# Calculated volume per atom, formation energy and maximum atomic spin moment of crystals of space group Fm-3m

11 crystals of space group Fm-3m listed. Their volume per atom, formation energy and maximum atomic spin moment were calculated with PBE, run in VASP. Not computed: mean atomic mass. It is fixed by the formula.

| crystal | volume per atom (Å³) | mean atomic mass (u) | formation energy (eV/atom) | max. spin moment of an atom (μB) |
|---|---|---|---|---|
| TiV2Co20Si6 | 11.54 | 51.6 | -0.24 | 1.1 |
| MgAl2Fe20B6 | 10.43 | 43.4 | -0.23 | 2.2 |
| Fe3Pb | 14.50 | 93.7 | 0.42 | 2.6 |
| Mg6Ni16As7 | 13.21 | 55.5 | -0.35 | 0.0 |
| Sc11Mn3Os | 20.48 | 56.6 | -0.06 | 2.7 |
| Sc6Cr16Au7 | 17.36 | 85.5 | 0.18 | 3.1 |
| Mn20Al3B6 | 10.27 | 42.9 | -0.25 | 1.2 |
| Ba2ZrRuO6 | 14.10 | 56.3 | -2.55 | 1.4 |
| FePd3 | 14.88 | 93.8 | -0.01 | 3.3 |
| Hf9In14Fe6Co | 19.63 | 120.3 | -0.21 | 0.0 |
| Sc8Zr3Fe4 | 19.10 | 57.1 | -0.04 | 0.7 |

The formation energy of Fe3Pb is the highest here, 0.42 eV/atom. That of Ba2ZrRuO6 is the lowest, -2.55 eV/atom. Sorting by mean atomic mass roughly sorts by formation energy too. A higher mean atomic mass mostly goes with a higher formation energy.

Ba2ZrRuO6 and MgAl2Fe20B6 go against this. Mean atomic mass: 56.3 u for Ba2ZrRuO6, 43.4 u for MgAl2Fe20B6. Formation energy: -2.55 eV/atom for Ba2ZrRuO6, -0.23 eV/atom for MgAl2Fe20B6. So Ba2ZrRuO6 has the higher mean atomic mass but the lower formation energy. Sc11Mn3Os and Ba2ZrRuO6 have nearly the same mean atomic mass (56.6 u and 56.3 u). Their formation energies differ clearly: -0.06 eV/atom and -2.55 eV/atom.